Crystals that contain arsenic, calculated formation energies

For 11 crystals that contain arsenic, formation energies were calculated with PBEsol, using VASP. Mean atomic masses come from the formulas, not from the calculations.

| crystal | structure | mean atomic mass (u) | formation energy (eV/atom) |
|---|---|---|---|
| Hg2AsBr | R3m | 139.0 | -0.15 |
| SrHg2As2 | P-3m1 | 127.7 | -0.44 |
| GaIn6As5P2 | R3m | 85.4 | -0.20 |
| Ga5SbAs6 | Pmm2 | 76.7 | -0.14 |
| Al4Ga4Sb3As5 | Pm | 70.4 | -0.24 |
| AlGa3SbAsP2 | Amm2 | 61.8 | -0.31 |
| AlIn2AsN2 | Pm | 59.9 | -0.16 |
| Al2Ga2As3N | P-4m2 | 54.0 | -0.41 |
| NbAsO4 | P-1 | 38.6 | -2.13 |
| Ga3As2PO12 | C2 | 32.3 | -1.76 |
| MnAsPO6 | P312 | 28.5 | -1.67 |

The formation energy and the mean atomic mass tend to rise together: a higher formation energy mostly comes with a higher mean atomic mass. Compare AlIn2AsN2 and SrHg2As2: the formation energy is higher for AlIn2AsN2 (-0.16 eV/atom, against -0.44 eV/atom), but the mean atomic mass is lower (59.9 u, against 127.7 u).

Whether each of these crystals can be made is beyond what these calculations show. Some are known only on paper.